# Crystals of three elements: formation energy, density and elastic constant C12

We report the formation energy, density and elastic constant C12 of 14 crystals of three elements, calculated at the SevenNet-0 level with SevenNet.

\begin{tabular}{lrrrr}
\hline
crystal & structure & formation energy (eV/atom) & density (g/cm³) & C12 (GPa) \\
\hline
Sr3PbF8 & Pm-3m & -3.54 & 5.049 & 40.6 \\
LaScO3 & P3m1 & -3.38 & 5.402 & 146.8 \\
Hf2GeO6 & P-3m1 & -2.68 & 9.317 & 139.5 \\
AlInO3 & R32 & -2.23 & 5.776 & 154.0 \\
CaTiS3 & P4mm & -1.47 & 2.566 & 29.8 \\
Mg5SeS4 & I4/mmm & -1.37 & 2.950 & 37.4 \\
TaNiSi & half-Heusler & -0.42 & 9.954 & 122.4 \\
Ta3NbAl12 & Im-3m & -0.38 & 6.226 & 115.8 \\
ScZrCo4 & F-43m & -0.35 & 7.580 & 125.8 \\
LiMn2Te4 & spinel & -0.28 & 5.394 & 26.5 \\
Ti3Nb3Bi2 & R32 & -0.06 & 9.118 & 96.2 \\
MnFe2Ni9 & P-3m1 & -0.05 & 8.645 & 143.7 \\
Si7Ge3Sn2 & P3m1 & 0.07 & 3.869 & 45.1 \\
FeCo2Pb & Heusler & 0.32 & 11.272 & 155.2 \\
\hline
\end{tabular}

A higher elastic constant C12 mostly goes with a higher density, though not in every case. For LaScO3 and Ti3Nb3Bi2, the trend is reversed: 146.8 GPa against 96.2 GPa in elastic constant C12, but 5.402 g/cm³ against 9.118 g/cm³ in density, so the density of LaScO3 is lower.